# Formation energy, mean nearest-neighbour distance and minimum direct gap of crystals that contain silver

We calculate the formation energy, mean nearest-neighbour distance and minimum direct gap of 18 crystals that contain silver with rev-vdW-DF2, using VASP, and collect the results below. We take the mean atomic mass from the formula. It is not a calculation result.

| crystal | structure | formation energy (eV/atom) | mean atomic mass (u) | mean nearest-neighbour distance (Å) | minimum direct gap (eV) |
|---|---|---|---|---|---|
| Ag2PbSbI | P3m1 | -0.116 | 134.32 | 2.874 | 0.6 |
| AgPb4ClO4 | P4/n | -1.115 | 103.61 | 2.296 | 2.5 |
| AgBiTeCl2 | Cmcm | -0.591 | 103.07 | 2.845 | 1.6 |
| AgBiPCl | R3m | -0.254 | 95.82 | 2.743 | 1.3 |
| AgBiSeCl2 | Cmcm | -0.683 | 93.34 | 2.729 | 1.1 |
| AgBiNCl | R3m | 0.079 | 91.58 | 2.517 | 1.3 |
| AgBiNF | P3m1 | -0.226 | 87.46 | 2.242 | 1.3 |
| AgBiSCl2 | Cmcm | -0.746 | 83.96 | 2.654 | 1.1 |
| AgBiHN | R3m | 0.573 | 82.97 | 2.119 | 1.2 |
| AgBiCl2O | Cmcm | -0.924 | 80.75 | 2.476 | 1.1 |
| In3Ag5O4 | Cm | -0.334 | 78.98 | 2.107 | 0.5 |
| NaAgSe | P4/nmm | -0.516 | 69.94 | 2.819 | 0.2 |
| AgSbNCl | R3m | 0.094 | 69.77 | 2.458 | 1.2 |
| GaAgBr2Cl2 | C2/m | -0.882 | 68.05 | 2.531 | 1.3 |
| Ag2TeO3 | Pma2 | -0.612 | 65.22 | 2.111 | 1.7 |
| Ag2C2SN2O | Pm | -0.004 | 39.48 | 1.477 | 2.3 |
| AgPO3 | R3m | -1.325 | 37.37 | 1.693 | 1.5 |
| MgAg2F12 | P-4m2 | -1.219 | 31.20 | 1.948 | 0.7 |

Ag2PbSbI tops the table in mean nearest-neighbour distance with 2.874 Å. Ag2C2SN2O sits at the bottom with 1.477 Å. The mean atomic mass and the mean nearest-neighbour distance mostly increase together across the table.

One exception is AgPb4ClO4 compared with NaAgSe. Its mean atomic mass is higher (103.61 u against 69.94 u), while its mean nearest-neighbour distance is smaller (2.296 Å against 2.819 Å). Replacing one element by the next in its group raises the mean nearest-neighbour distance each time: AgBiSCl2 2.654 Å, AgBiSeCl2 2.729 Å, AgBiTeCl2 2.845 Å.